# Density of states near the Fermi level and change in volume per atom of point defects in crystals that contain cadmium

For 14 point defects in crystals that contain cadmium we compute the density of states near the Fermi level and change in volume per atom with PBEsol, using VASP, and collect the results in the table below.

```
crystal    crystal structure                                                              defect  DOS within 0.4 eV of the Fermi level (states/eV per atom)  change in volume (%)
Na5Cd2As3             I4/mmm                                                              10% Ba                                                      0.170                   6.9
TiCd                  P4/nmm                                                              25% Pb                                                      0.723                   5.7
CaCd3O4               P4/mmm                                                            8.33% Sb                                                      0.055                   2.0
CdSnSb2                  R3m                                          Bi-doped, cell of 28 atoms                                                      0.264                   0.9
CdGeAsP                  R3m                                          Se-doped, cell of 28 atoms                                                      0.351                   0.5
SrCd               CsCl type                                                              25% In                                                      0.652                   0.4
CdPt3             Cu3Au type                                          In-doped, cell of 32 atoms                                                      0.803                   0.1
CdPd5As               P4/mmm                                                              20% Zn                                                      0.335                  -0.1
TaCd3                 P4/mmm  W-doped, +0.5% biaxial strain in the (001) plane, cell of 32 atoms                                                      0.371                  -0.4
Cd3Pd             Cu3Au type                                          Co-doped, cell of 32 atoms                                                      0.397                  -0.6
RbCd4As3                R-3m                                           K-doped, cell of 32 atoms                                                      0.082                  -0.7
Cd3Au             Cu3Au type                                          Pt-doped, cell of 32 atoms                                                      0.252                  -0.8
SrInCdSb2               P3m1                                                              25% Sn                                                      0.243                  -0.8
Cd                       hcp                                                            6.25% Li                                                      0.288                  -1.4
```

In-doped CdPt3 shows the highest density of states near the Fermi level in the table (0.803 states/eV per atom), while CaCd3O4 with 8.33% Sb shows the lowest (0.055 states/eV per atom). The data reveal no systematic link between the density of states near the Fermi level and the change in volume per atom.